Elastic constant C12, Young's modulus, density and volume per atom of elemental crystals

For 9 elemental crystals, we calculated the elastic constant C12, Young's modulus, density and volume per atom with LAK, using VASP. The results are collected in the table below.

```
crystal  structure  C12 (GPa)  Young's modulus (GPa)  density (g/cm³)  volume per atom (Å³)
Al             fcc      67.96                    124             2.83                 15.82
Ru             fcc     207.80                    413            11.87                 14.14
Co             fcc     154.96                    242             8.46                 11.56
Rh             fcc     153.85                    336            11.79                 14.50
Ta             bcc     166.91                    170            15.81                 19.01
Mo             bcc     140.27                    297             9.76                 16.33
Cr             bcc     136.86                    341             7.36                 11.73
Si         diamond      58.37                    179             2.29                 20.36
Ir             fcc     204.95                    531            21.83                 14.62
```

In most cases, the crystal with the higher density also has the higher elastic constant C12. Against the tendency, the elastic constant C12 of Rh is lower than that of Co (153.85 GPa against 154.96 GPa), even though Rh has the higher density (11.79 g/cm³ against 8.46 g/cm³). The highest elastic constant C12 belongs to Ru, at 207.80 GPa. The lowest belongs to Si, at 58.37 GPa.